Listed are 7 films that contain iridium with their mean nearest-neighbour distance and surface energy, as calculated with PET-OMAD-S in UPET.

| crystal | crystal structure | film | mean nearest-neighbour distance (Å) | surface energy (J/m²) |
|---|---|---|---|---|
| PtIr3(010) | Pmmn | 7.7 Å | 2.647 | 2.789 |
| PdIr2(100) | I4/mmm | 5.5 Å | 2.607 | 2.808 |
| TiIrO4(010) | Cmmm | 9.8 Å | 1.926 | 0.924 |
| Al3Ir(11-20) | P6_3/mmc | 6.4 Å | 2.484 | 1.405 |
| NiIrSi2(100) | Pmn2_1 | 7.0 Å | 2.286 | 2.167 |
| Ir3W(0001) | P6_3/mmc | 4.4 Å | 2.562 | 2.582 |
| IrRu3(100) | Imm2 | 6.7 Å | 2.574 | 3.628 |

The surface energy broadly follows the mean nearest-neighbour distance: crystals whose mean nearest-neighbour distance is larger mostly have a higher surface energy. Although the mean nearest-neighbour distance of PtIr3(010) is larger than that of IrRu3(100) (2.647 Å against 2.574 Å), its surface energy is lower (2.789 J/m² against 3.628 J/m²).